Calculated Poisson's ratio, shear modulus and linear thermal expansion coefficient at 300 K of crystals of space group Pm-3m that contain sulfur

We calculate the Poisson's ratio, shear modulus and linear thermal expansion coefficient at 300 K of 12 crystals of space group Pm-3m that contain sulfur with PET-OMAD-S in UPET, and the following table reports the results.

\begin{tabular}{lrrr}
\hline
crystal & Poisson's ratio & shear modulus (GPa) & linear thermal expansion at 300 K (×10⁻⁶/K) \\
\hline
La4SeS3 & 0.37 & 28 & 16 \\
La4PS3 & 0.35 & 31 & 13 \\
Y4SeS3 & 0.33 & 36 & 10 \\
Y4PS3 & 0.28 & 46 & 12 \\
SrPb3S4 & 0.28 & 27 & 21 \\
CaPb3S4 & 0.28 & 28 & 19 \\
Sc4SeS3 & 0.28 & 54 & 11 \\
Mg3PbS4 & 0.25 & 41 & 22 \\
BaCa3S4 & 0.24 & 34 & 15 \\
Ca4Se3S & 0.23 & 34 & 16 \\
Li8Te3S & 0.22 & 19 & 26 \\
Li8Se3S & 0.20 & 26 & 29 \\
\hline
\end{tabular}

As a rule, though not without exception, the crystals with the larger linear thermal expansion coefficient at 300 K show the lower shear modulus. One exception concerns Mg3PbS4 and La4PS3: Mg3PbS4 has the larger linear thermal expansion coefficient at 300 K, 22 ×10⁻⁶/K compared with 13 ×10⁻⁶/K, but its shear modulus, 41 GPa, is higher than the 31 GPa of La4PS3. Sc4SeS3 shows the highest shear modulus in the table (54 GPa), while Li8Te3S shows the lowest (19 GPa).